**Table of substitution energy and maximum gap near the Fermi level for point defects in crystals that contain tellurium**

The table below lists 15 point defects in crystals that contain tellurium with their substitution energy and maximum gap near the Fermi level, all calculated with PBEsol in the unnamed code.

| crystal | crystal structure | defect | substitution energy (eV) | max. gap near the Fermi level (eV) |
|---|---|---|---|---|
| GaBiTeO6 | P312 | Al-doped, cell of 54 atoms | -2.9 | 2.256 |
| ZnAg2GeTe4 | I-4 | Ga-doped, cell of 32 atoms | -0.5 | 0.342 |
| Zn5TeSe2S2 | Imm2 | P-doped, cell of 30 atoms | 1.8 | 1.187 |
| AlAgTe2 | I-42d | Ge-doped, cell of 32 atoms | 2.0 | 0.694 |
| PbTe | rock salt | S-doped, cell of 32 atoms | -0.1 | 0.528 |
| Mg2Zn4Te3S3 | Cm | Ga-doped, cell of 36 atoms | 1.1 | 0.775 |
| Cs2TeCl6 | Fm-3m | Bi-doped, cell of 36 atoms | -0.3 | 2.405 |
| Zn2TeSe | P2 | P-doped, cell of 24 atoms | 1.3 | 0.382 |
| TaCu3Te4 | P-43m | P-doped, cell of 32 atoms | 0.8 | 0.937 |
| BiSbTeSe2 | – | I-doped, sheet, cell of 35 atoms | -0.1 | 0.786 |
| Mg2AlAgTe4 | I-42m | Ti-doped, cell of 40 atoms | 0.6 | 1.139 |
| Cd4Te3S | Pmm2 | Br-doped, cell of 32 atoms | 0.5 | 0.454 |
| InTe | – | Cd-doped, sheet, cell of 36 atoms | 0.7 | 1.216 |
| ZnCd2Te3 | Imm2 | In-doped, cell of 30 atoms | 1.0 | 0.578 |
| ZnTe | zinc blende | Si-doped, cell of 32 atoms | 2.5 | 0.539 |

Among these crystals, Bi-doped Cs2TeCl6 has the largest maximum gap near the Fermi level, at 2.405 eV, and Ga-doped ZnAg2GeTe4 the smallest maximum gap near the Fermi level, at 0.342 eV. In this table, the maximum gap near the Fermi level and the substitution energy show no clear relation to each other.

We treat the defects as neutral, and we take the pure elements as the reservoir for atoms that are added or removed.